The table lists the bulk modulus, density, formation energy and volume per atom of 16 crystals that contain gallium, calculated with MACE-MPA-0 in MACE 0.3.16.

| crystal | structure | bulk modulus (GPa) | density (g/cm³) | formation energy (eV/atom) | volume per atom (Å³) |
|---|---|---|---|---|---|
| Al2Ga2GeSb2Te | C2 | 49.4 | 4.626 | −0.16 | 28.6 |
| LuGaGe | P-6m2 | 75.1 | 8.941 | −0.48 | 19.6 |
| Ti4Al3Ga | Pmmm | 124.4 | 4.438 | −0.43 | 16.0 |
| ScAlGa4In2O12 | P1 | 130.3 | 5.393 | −2.19 | 11.9 |
| LiGaSiO4 | C2/m | 124.6 | 4.077 | −2.39 | 9.8 |
| Al2Ga3InP6 | C2 | 83.5 | 3.581 | −0.45 | 21.8 |
| Ca4AlGa3Si4H4 | P3m1 | 59.6 | 3.136 | −0.42 | 17.0 |
| ScAl6GaN8 | F-43m | 176.6 | 3.576 | −1.31 | 11.3 |
| Mg3GaInO6 | R3m | 129.7 | 4.373 | −2.38 | 12.2 |
| Al4GaSb5 | R3m | 52.8 | 4.369 | −0.17 | 29.9 |
| GaIn2As2N | P3m1 | 65.2 | 5.662 | −0.04 | 22.6 |
| ZnAlGa3CdO8 | R3m | 161.2 | 5.797 | −2.05 | 11.1 |
| Ba3GaO5 | I4/mcm | 61.9 | 5.720 | −2.41 | 18.1 |
| BaSrAl7Ga | Cm | 53.8 | 3.535 | −0.27 | 22.7 |
| Al2GaIn3As6 | P-4m2 | 60.8 | 4.797 | −0.32 | 26.5 |
| Li2AlGaO4 | C2/m | 144.8 | 4.160 | −2.47 | 8.7 |

The bulk modulus ranges from 49.4 GPa for Al2Ga2GeSb2Te to 176.6 GPa for ScAl6GaN8. Crystals with a larger volume per atom tend to have a lower bulk modulus. The tendency does not hold for Al2Ga3InP6 and Ca4AlGa3Si4H4: the volume per atom of Al2Ga3InP6 is larger (21.8 Å³ against 17.0 Å³), but its bulk modulus, 83.5 GPa, is higher than that of Ca4AlGa3Si4H4, 59.6 GPa. A mean bulk modulus of 125.4 GPa holds for the 6 crystals that contain oxygen, and one of 80.1 GPa for the others.